For 15 crystals with the rock-salt structure, the transverse speed of sound and elastic constant C44 were calculated at the SevenNet-0 level using SevenNet 0.13.0. The results are collected in the following table. The mean atomic mass follows from the formula alone and is not computed.

| crystal | mean atomic mass (u) | transverse speed of sound (km/s) | C44 (GPa) |
|---|---|---|---|
| ScBi | 127.0 | 1.5 | 6 |
| LaAs | 106.9 | 2.1 | 17 |
| GeTe | 100.1 | 2.4 | 19 |
| LaS | 85.5 | 2.1 | 13 |
| BaS | 84.7 | 2.3 | 17 |
| ScSb | 83.4 | 1.6 | 6 |
| ZrGe | 81.9 | 2.1 | 12 |
| CdO | 64.2 | 2.4 | 46 |
| ZrP | 61.1 | 3.3 | 35 |
| RbCl | 60.5 | 1.6 | 5 |
| CaSe | 59.5 | 2.6 | 21 |
| ZrN | 52.6 | 3.8 | 78 |
| NiS | 45.4 | 1.9 | 12 |
| KCl | 37.3 | 1.9 | 4 |
| LiCl | 21.2 | 3.3 | 25 |

The transverse speed of sound is highest for ZrN and lowest for ScBi, at 3.8 km/s and 1.5 km/s respectively. A higher transverse speed of sound mostly goes with a higher elastic constant C44 in this table. An exception: KCl has a higher transverse speed of sound than ScBi (1.9 km/s and 1.5 km/s), but the elastic constant C44 of KCl, 4 GPa, is lower than that of ScBi, 6 GPa. For the 3 entries that contain zirconium, the transverse speed of sound averages 3.1 km/s. For all other entries it averages 2.1 km/s.